The table lists 7 crystals of space group I4/mmm together with their density of states near the Fermi level, density and volume per atom, calculated with PBE+D3(BJ) in Quantum ESPRESSO 7.5.

```
crystal     DOS within 0.2 eV of the Fermi level (states/eV per atom)  density (g/cm³)  volume per atom (Å³)
Ca2CuBr2O2                                                      0.126            4.445                  17.9
Sr2CuBr2O2                                                      0.129            5.286                  19.3
MgSe2                                                           0.373            4.840                  20.8
Ga5Te3S2                                                        0.345            5.947                  22.2
Sr2CuI2O2                                                       0.145            5.509                  22.6
MgIn3                                                           0.414            6.367                  24.0
LaI2                                                            0.387            6.248                  34.8
```

The density ranges from 4.445 g/cm³ for Ca2CuBr2O2 to 6.367 g/cm³ for MgIn3. A larger volume per atom goes, as a rule, with a higher density. The tendency does not hold for MgSe2 and Sr2CuBr2O2. With a volume per atom of 20.8 Å³, MgSe2 exceeds Sr2CuBr2O2 (19.3 Å³), but the density of MgSe2, 4.840 g/cm³, is lower than that of Sr2CuBr2O2, 5.286 g/cm³. Density is determined by the mean atomic mass and the volume per atom, as their quotient. In units of u and Å³, the quotient times 1.6605 is the density in g/cm³. A mean density of 5.080 g/cm³ is found for the 3 crystals that contain oxygen, and one of 5.851 g/cm³ for the rest.